### Results for crystals that contain sulfur: band gap, effective electron mass and formation energy

We calculated the band gap, effective electron mass and formation energy of 11 crystals that contain sulfur with PBE in SIESTA. The table reports the results.

```
crystal	band gap (eV)	electron mass (mₑ)	formation energy (eV/atom)
Sc4CdAs4S (R3m)	1.41	3.4	-0.88
Mg3Pb2SeS4 (Imm2)	1.09	1.3	-0.98
BaSrPb2S4O16 (Pm)	4.21	1.2	-1.77
BaLa3As3S (P-6m2)	0.72	1.0	-1.47
Tl9Sb2AsS9 (P3m1)	1.48	0.5	-0.38
NaLiS (P6_3/mmc)	3.03	0.3	-1.22
KLaHf2S6 (P4/mmm)	0.43	0.3	-1.67
Mg7ZnTeSeS6 (Cm)	1.59	0.2	-1.25
Mg3TeSeS (Imm2)	1.92	0.2	-1.17
MgHgS2 (P-4m2)	1.30	0.2	-0.99
BeBi3PS4 (P-43m)	0.47	0.1	-0.19
```

The formation energy does not follow the band gap in any evident way. Among these crystals, BeBi3PS4 reaches the highest formation energy. The crystal with the lowest formation energy is BaSrPb2S4O16.